Below are the ionisation energy and minimum direct gap of 12 sheets that contain bromine. All values come from LDA calculations run in GPAW. Before these calculations, all structures were relaxed with PBE+D3(BJ).

```
crystal            form  ionisation energy (eV)  minimum direct gap (eV)
YBr3       single layer                    7.57                     3.82
MgZnBr4    single layer                    7.40                     3.62
BiBr3      single layer                    7.08                     3.00
InBr3      single layer                    7.10                     2.82
LiInI2Br2  single layer                    6.65                     1.60
AuBr           5 layers                    5.52                     1.39
PtPBr          3 layers                    5.35                     1.31
AgSbBr4        3 layers                    6.24                     1.25
GaAgBr4        2 layers                    6.22                     1.07
NbIBrO     single layer                    5.41                     0.70
NbInP2Br2  single layer                    6.04                     0.68
Nb3Br8         2 layers                    4.76                     0.23
```

Among these crystals, YBr3 has the highest ionisation energy (7.57 eV) and Nb3Br8 the lowest (4.76 eV). In general, the minimum direct gap is larger where the ionisation energy is higher, with some exceptions. Against this trend, NbInP2Br2 has a higher ionisation energy than PtPBr (6.04 eV and 5.35 eV), but its minimum direct gap of 0.68 eV is smaller than the 1.31 eV of PtPBr. AgSbBr4 and AuBr also go against the tendency. Although the ionisation energy of AgSbBr4 is higher (6.24 eV against 5.52 eV), its minimum direct gap of 1.25 eV is smaller than the 1.39 eV found for AuBr. For the rest of the table the mean ionisation energy is 6.57 eV, whereas the 3 crystals that contain niobium average 5.40 eV.